# Table of density of states near the Fermi level and Fermi velocity for crystals that contain zirconium

Values of density of states near the Fermi level and Fermi velocity are given for 13 crystals that contain zirconium. All were calculated with LDA in GPAW 26.7.0. The calculations used structures previously relaxed with PBEsol.

```
crystal           DOS within 0.2 eV of the Fermi level (states/eV per atom)  mean Fermi velocity (×10⁵ m/s)
ZrCu (CsCl type)                                                      1.335                             3.1
LiZr2Hf (Pmm2)                                                        1.221                             2.5
ZrNbNi2 (Pm)                                                          1.097                             1.9
LiZr (P4/nmm)                                                         0.889                             2.5
ZrVN2 (P4/mmm)                                                        0.773                             4.3
ZrTiNi2 (Pm)                                                          0.764                             2.3
ZrNi (Cmcm)                                                           0.683                             3.1
ZrS (rock salt)                                                       0.630                             8.2
ZrNbSi2 (Pmmm)                                                        0.575                             5.1
ZrGeSnC (P3m1)                                                        0.533                             3.6
ZrMoC2 (P4/mmm)                                                       0.422                             6.3
ZrNbCN (P4/mmm)                                                       0.360                             7.8
ZrTaC2 (R-3m)                                                         0.285                             7.2
```

Of all entries, ZrCu has the highest density of states near the Fermi level, 1.335 states/eV per atom, and ZrTaC2 the lowest density of states near the Fermi level, 0.285 states/eV per atom. The table shows a tendency for the density of states near the Fermi level to be lower in crystals whose Fermi velocity is higher. An exception is ZrCu: its Fermi velocity is higher than that of ZrTiNi2 (3.1 ×10⁵ m/s against 2.3 ×10⁵ m/s), but its density of states near the Fermi level is higher (1.335 states/eV per atom against 0.764 states/eV per atom). ZrS and ZrMoC2 also depart from the tendency. ZrS has the higher Fermi velocity (8.2 ×10⁵ m/s vs. 6.3 ×10⁵ m/s) but the higher density of states near the Fermi level (0.630 states/eV per atom vs. 0.422 states/eV per atom). Averaged over the 4 crystals that contain carbon, the density of states near the Fermi level is 0.400 states/eV per atom. Over the others it is 0.885 states/eV per atom.